# Band gaps of crystals that contain sulfur

Table of band gaps, calculated with SOGGA in VASP, covering 7 crystals that contain sulfur. Structures were relaxed beforehand with r2SCAN. The mean atomic mass needs no calculation beyond the formula.

| crystal | structure | band gap (eV) | mean atomic mass (u) |
|---|---|---|---|
| Li4Nb4SO7 | Cm | 1.3 | 34.0 |
| Li4Nb4S7O | Cm | 0.8 | 40.0 |
| LiNbS2 | P6_3/mmc | 0.7 | 41.0 |
| ZnCu2GeS4 | I-42m | 0.4 | 49.2 |
| Pt4GeS5 | R-3m | 0.0 | 101.3 |
| AlAgS2 | Amm2 | 0.0 | 49.7 |
| Cu3SbS4 | P-43m | 0.0 | 55.1 |

Where the band gap is larger, the mean atomic mass tends to be lower. For the 3 entries that contain niobium, the mean band gap comes to 0.9 eV, against 0.1 eV for the others.